The rows hold 10 crystals of four elements. Their shear modulus and maximum zone-centre phonon frequency without LO shift are calculated values, obtained with PET-MAD-S 1.6 in UPET. Unlike the other values, mean atomic mass is taken directly from the formula.

```
crystal,structure,mean atomic mass (u),shear modulus (GPa),"max. phonon at Γ, no LO shift (cm⁻¹)"
ScAl2GaN4,P3m1,28.1,78.7,804
VWMoSi6,Fmm2,55.5,170.7,454
TiNbGeC,R3m,56.4,77.3,628
RbMgInP2,P-4m2,57.3,11.3,322
TaAl2WN4,P3m1,59.3,120.3,844
LiBiPCl,Pmn2_1,70.6,15.0,332
TlCuSn2P4,I-4,78.7,33.0,336
TiAlCuW,F-43m,80.6,33.4,283
Hf2TaNbC4,P4/mmm,84.9,167.3,646
Zn2Cd4Te5Se,Pmm2,108.1,17.1,191
```

At the top for shear modulus stands VWMoSi6, with 170.7 GPa. At the bottom stands RbMgInP2, with 11.3 GPa. Where the shear modulus is higher, the maximum zone-centre phonon frequency without LO shift is mostly higher too. VWMoSi6 and ScAl2GaN4 go against this. VWMoSi6 has the higher shear modulus (170.7 GPa against 78.7 GPa) but the lower maximum zone-centre phonon frequency without LO shift (454 cm⁻¹ against 804 cm⁻¹). Of the crystals, 3 contain phosphorus. Their mean shear modulus is 19.8 GPa, against 95.0 GPa for the others.